Calculated degree of spin polarisation near the Fermi level, net spin moment per atom, mean nearest-neighbour distance and density of states near the Fermi level of crystals of space group Pmm2

Included here are 7 crystals of space group Pmm2, each with its degree of spin polarisation near the Fermi level, net spin moment per atom, mean nearest-neighbour distance and density of states near the Fermi level. The calculations were carried out in the unnamed code at the PBEsol level.

| crystal | degree of spin polarisation (%) | net moment per atom (μB) | mean nearest-neighbour distance (Å) | DOS within 0.2 eV of the Fermi level (states/eV per atom) |
|---|---|---|---|---|
| ErZrHf2 | 42.40 | 0.66 | 3.135 | 1.8 |
| CaVAsBr | 99.65 | 0.75 | 2.585 | 0.5 |
| Ni6PdPt | 78.73 | 0.59 | 2.486 | 1.8 |
| In2Co3Cu3Bi2 | 33.85 | 0.25 | 2.479 | 0.5 |
| MnCoNiPt | 13.64 | 1.50 | 2.473 | 1.1 |
| InCuSn2O6 | 71.72 | 0.02 | 2.003 | 0.2 |
| VSn2SbO6 | 71.99 | 0.07 | 1.976 | 0.3 |

ErZrHf2 has the largest mean nearest-neighbour distance of all entries, at 3.135 Å. At the other end is VSn2SbO6, with 1.976 Å. Crystals with a higher density of states near the Fermi level generally also have a larger mean nearest-neighbour distance, although the pattern is not without exceptions. The trend does not hold for MnCoNiPt and CaVAsBr. Although MnCoNiPt has the higher density of states near the Fermi level of the two (1.1 states/eV per atom versus 0.5 states/eV per atom), its mean nearest-neighbour distance of 2.473 Å is smaller than that of CaVAsBr (2.585 Å).